**Crystals that contain barium and their volume per atom, density and band gap**

Below are 16 crystals that contain barium. The columns give their volume per atom, density and band gap. These values come from WC calculations in GPAW. The mean atomic mass does not come from the calculations. The formula fixes it.

| crystal | structure | volume per atom (Å³) | mean atomic mass (u) | density (g/cm³) | band gap (eV) |
|---|---|---|---|---|---|
| BaLiPdH3 | P6_3/mmc | 14.244 | 42.3 | 4.9 | 1.228 |
| Ba2ZrTiO6 | Fm-3m | 13.560 | 51.0 | 6.2 | 2.337 |
| BaSi2 | P4_132 | 24.939 | 64.5 | 4.3 | 0.000 |
| BaBrF | P4/nmm | 24.673 | 78.7 | 5.3 | 4.689 |
| Ba2CoWO6 | Fm-3m | 13.008 | 61.3 | 7.8 | 0.000 |
| BaO | rock salt | 20.990 | 76.7 | 6.1 | 1.855 |
| BaSrHf2O6 | Fm-3m | 14.211 | 67.8 | 7.9 | 3.591 |
| BaO | NiAs type | 20.237 | 76.7 | 6.3 | 2.351 |
| BaSrTi2O6 | R3m | 12.340 | 41.7 | 5.6 | 2.065 |
| BaHgTe2 | R-3m | 34.494 | 148.3 | 7.1 | 0.228 |
| BaZrSnPbO6 | F-43m | 14.027 | 65.0 | 7.7 | 3.119 |
| BaSrTe2O6 | Pm | 17.183 | 57.6 | 5.6 | 2.251 |
| BaMgSi | P4/nmm | 27.451 | 63.2 | 3.8 | 0.000 |
| BaGeF6 | R-3m | 13.719 | 40.5 | 4.9 | 5.757 |
| BaS | rock salt | 32.020 | 84.7 | 4.4 | 1.972 |
| BaSrTi2O6 | P4mm | 12.305 | 41.7 | 5.6 | 1.825 |

The density and the band gap seem unrelated in this set. Ba2CoWO6 has a density of 7.8 g/cm³, and BaZrSnPbO6 one of 7.7 g/cm³. These are nearly equal. The band gap is 0.000 eV for Ba2CoWO6 but 3.119 eV for BaZrSnPbO6.